The table below lists the lattice parameter a, band gap and density of 13 crystals of space group I-42m that contain nitrogen, all of which I calculated with PBE in VASP. Band gaps calculated with PBE are usually smaller than measured ones.

| crystal | a (Å) | band gap (eV) | density (g/cm³) |
|---|---|---|---|
| AlFe6AsN2 | 5.20 | 0.00 | 7.355 |
| AlFe6PN2 | 5.15 | 0.00 | 6.857 |
| CsRbHf2Cu2N4 | 5.35 | 0.26 | 6.485 |
| AlGaIn2N4 | 4.74 | 0.65 | 5.898 |
| AlIn2BN4 | 4.47 | 0.79 | 5.800 |
| YAlIn2N4 | 5.03 | 1.09 | 5.565 |
| AlIn2AsN4 | 4.90 | 0.00 | 5.563 |
| Ga4As3N | 5.47 | 0.00 | 5.352 |
| ScAlIn2N4 | 4.88 | 1.55 | 5.238 |
| Al2GaInN4 | 4.60 | 1.78 | 5.049 |
| GaAl3N4 | 4.44 | 3.31 | 3.929 |
| K2Li2HfTiN4 | 5.18 | 2.00 | 3.765 |
| Al4As3N | 5.41 | 0.68 | 3.719 |

I split the table into the 4 crystals that contain arsenic and the rest. The first group has a mean band gap of 0.17 eV, the second one of 1.27 eV. When I compared the density with the band gap, a higher density was most of the time linked to a smaller band gap. I noticed at least one case that does not fit. With 5.898 g/cm³, the density of AlGaIn2N4 is higher than the 5.352 g/cm³ of Ga4As3N, but the band gap of AlGaIn2N4 is larger, at 0.65 eV against 0.00 eV.